Calculated maximum atomic spin moments for crystals of space group I4/mcm

For 8 crystals of space group I4/mcm, maximum atomic spin moments were calculated with PBE using CP2K 2026.2. The results are listed below. Structural relaxation was done separately, with PBEsol, before these runs. Mean atomic mass is taken from the formula and is not an output of the calculations.

```
crystal,max. spin moment of an atom (μB),mean atomic mass (u)
SrRuO3,0.0,47
RuPbO3,0.0,71
FeGe2,1.5,67
MnFe4SiB2,2.3,41
MnSn2,2.6,97
MnCdO3,2.7,43
CaFeF4,3.8,29
CaMnF4,4.9,29
```

Of the crystals, 3 contain oxygen. Their maximum atomic spin moment averages 0.9 μB, against 3.0 μB for the remainder. Crystals with a higher mean atomic mass mostly have a smaller maximum atomic spin moment. MnSn2 and SrRuO3 do not fit this pattern. Mean atomic mass is higher for MnSn2 (97 u against 47 u), while its maximum atomic spin moment is larger (2.6 μB against 0.0 μB).